## On the change in volume per atom, maximum gap near the Fermi level and distance to the site's neighbours of point defects in crystals that contain copper

We calculated the change in volume per atom, maximum gap near the Fermi level and distance to the site's neighbours of 11 point defects in crystals that contain copper with PBE in VASP. The table reports the results.

```
crystal	crystal structure	defect	change in volume (%)	max. gap near the Fermi level (eV)	mean distance to neighbours (Å)
Cu2O	Pn-3m	12.5% N	-0.62	0.5	1.82
SrCu2O2	I4_1/amd	12.5% F	2.26	0.9	2.50
KZrCuS3	Cmcm	Zn-doped, cell of 36 atoms	0.77	0.8	2.32
ScCuSO	Pmm2	12.5% Zn	0.53	0.3	2.17
CuBiSeO	P4/nmm	S-doped, cell of 32 atoms	-0.89	0.3	2.38
AlCuO2	P6_3/mmc	Sn-doped, cell of 32 atoms	5.79	1.0	2.10
AlInCu2O4	R-3m	Pb-doped, cell of 32 atoms	2.25	0.8	2.28
AlCuNCl	P3m1	11.1% Zn	1.89	1.9	2.01
CuSbS2	Pnma	12.5% Zn	0.88	0.7	2.37
Al2CuAgO4	P-6m2	H-doped, cell of 32 atoms	1.84	0.7	2.02
CuCl	zinc blende	Te-doped, cell of 32 atoms	2.53	0.6	2.46
```

The change in volume per atom and the maximum gap near the Fermi level mostly rise together in this table. The tendency does not hold for Te-doped CuCl and Zn-doped KZrCuS3. Although the change in volume per atom is larger for Te-doped CuCl, at 2.53 % compared with 0.77 %, its maximum gap near the Fermi level of 0.6 eV is smaller than the 0.8 eV of Zn-doped KZrCuS3. The tendency also fails for SrCu2O2 with 12.5% F and AlCuNCl with 11.1% Zn. The change in volume per atom is larger for SrCu2O2 with 12.5% F (2.26 %) than for AlCuNCl with 11.1% Zn (1.89 %). The maximum gap near the Fermi level, by contrast, is smaller for SrCu2O2 with 12.5% F (0.9 eV) than for AlCuNCl with 11.1% Zn (1.9 eV). Averaged over the 4 crystals that contain aluminium, the change in volume per atom is 2.94 %. For the remaining crystals the mean is 0.78 %.